### Calculated volume per atom, density of states near the Fermi level and density of crystals that contain iron

For 7 crystals that contain iron we calculated the volume per atom, density of states near the Fermi level and density with LDA, running the unnamed code, and the results are summarised below. Volumes from LDA tend to be slightly smaller than measured, which makes the densities slightly too high.

```
crystal,structure,volume per atom (Å³),DOS within 0.2 eV of the Fermi level (states/eV per atom),density (g/cm³)
FeN,zinc blende,8.872,0.635,6.537
Mn2FeNi,P4/mmm,9.870,1.331,9.439
FeCo,CsCl type,10.564,0.865,9.021
AlFe3,Fm-3m,10.839,1.190,7.450
Cr3Fe3Ir2,P-6m2,11.177,1.003,13.147
Fe3NiPdPt,P3m1,12.229,0.606,11.943
FePt,CsCl type,13.248,1.477,15.726
```

Crystals with a higher density tend to have a larger volume per atom as well. The tendency does not hold for Mn2FeNi against AlFe3: the density is higher for Mn2FeNi (9.439 g/cm³ against 7.450 g/cm³), whereas its volume per atom is smaller (9.870 Å³ against 10.839 Å³). The relation used is simple: mean atomic mass over volume per atom gives the density, and with u and Å³ a factor of 1.6605 converts it to g/cm³.